## Crystals of space group P3m1 that contain selenium: calculated lattice parameter a, band gap and density

The table below lists the lattice parameter a, band gap and density of 11 crystals of space group P3m1 that contain selenium, calculated with rVV10 in Quantum ESPRESSO.

```
crystal      a (Å)  band gap (eV)  density (g/cm³)
Ge2BiSbSe5   4.078          0.000              5.9
Mo2TeSeS2    3.344          0.000              6.1
Zn2SeS       3.939          1.202              4.6
Ge2SeS3      3.522          0.000              4.2
ScGeSnSbSe5  4.072          0.500              5.3
Sc3GeSbSe7   3.968          0.825              4.8
W2Se3S       3.310          0.852              8.6
Al4TeSeS2    3.804          0.702              3.1
HgPbSe2      4.441          0.231              6.6
Pt2TeSeS2    3.650          0.000              8.4
Sc2Ge2SeS4   3.833          0.989              3.7
```

The largest lattice parameter a in the table is that of HgPbSe2, at 4.441 Å, whereas W2Se3S, at 3.310 Å, has the smallest. We find no systematic dependence of the density on the lattice parameter a among these crystals.